Using SIESTA with PBEsol, we computed the lattice parameter a and maximum atomic spin moment of 8 crystals with the spinel structure. The table gives the values.

| crystal | a (Å) | max. spin moment of an atom (μB) |
|---|---|---|
| Mn2ZnTe4 | 11.40 | 3.8 |
| Mn2ZnSe4 | 10.58 | 3.8 |
| Cr2HgS4 | 10.19 | 2.9 |
| Cr2CoO4 | 8.29 | 2.8 |
| V2CoO4 | 8.26 | 2.2 |
| Mn2ZnS4 | 9.69 | 2.0 |
| ZnNi2O4 | 8.16 | 0.8 |
| MgNi2O4 | 8.22 | 0.8 |

The lattice parameter a hardly separated V2CoO4 (8.26 Å) from MgNi2O4 (8.22 Å). The maximum atomic spin moment did: 2.2 μB for V2CoO4, 0.8 μB for MgNi2O4. As a tendency, a larger lattice parameter a went with a larger maximum atomic spin moment in this table. An exception to this was found in Mn2ZnS4 compared with Cr2CoO4: 9.69 Å against 8.29 Å for the lattice parameter a, which is larger for Mn2ZnS4, but 2.0 μB against 2.8 μB for the maximum atomic spin moment, which is smaller for Mn2ZnS4.